# Density and band gap for crystals of space group Fm-3m that contain gold

I computed density and band gap for 7 crystals of space group Fm-3m that contain gold with PBE, using VASP. The results are in the table. The mean atomic mass is not a calculated result. It follows from the formula. Band gaps calculated with PBE are usually smaller than measured ones.

\begin{tabular}{lrrr}
\hline
crystal & density (g/cm³) & mean atomic mass (u) & band gap (eV) \\
\hline
Nb3Au & 11.0 & 118.9 & 0.00 \\
NbAu3 & 16.0 & 171.0 & 0.00 \\
AuW3 & 18.7 & 187.1 & 0.00 \\
Na2YAuCl6 & 3.0 & 54.5 & 1.85 \\
Cs2YAuCl6 & 4.0 & 76.4 & 2.02 \\
Rb2YAuCl6 & 3.6 & 67.0 & 2.04 \\
K2YAuCl6 & 3.1 & 57.7 & 2.05 \\
\hline
\end{tabular}

The band gap and the mean atomic mass tend to move in opposite directions here. Rb2YAuCl6 and Na2YAuCl6 go against this. Rb2YAuCl6 has the larger band gap (2.04 eV against 1.85 eV), yet its mean atomic mass is higher: 67.0 u against 54.5 u. In the series Na2YAuCl6 1.85 eV, K2YAuCl6 2.05 eV, Rb2YAuCl6 2.04 eV, Cs2YAuCl6 2.02 eV, one element steps down its group, but the band gap does not move in one direction. I split the table: 4 crystals contain chlorine, with a mean band gap of 1.99 eV. The rest have a mean of 0.00 eV.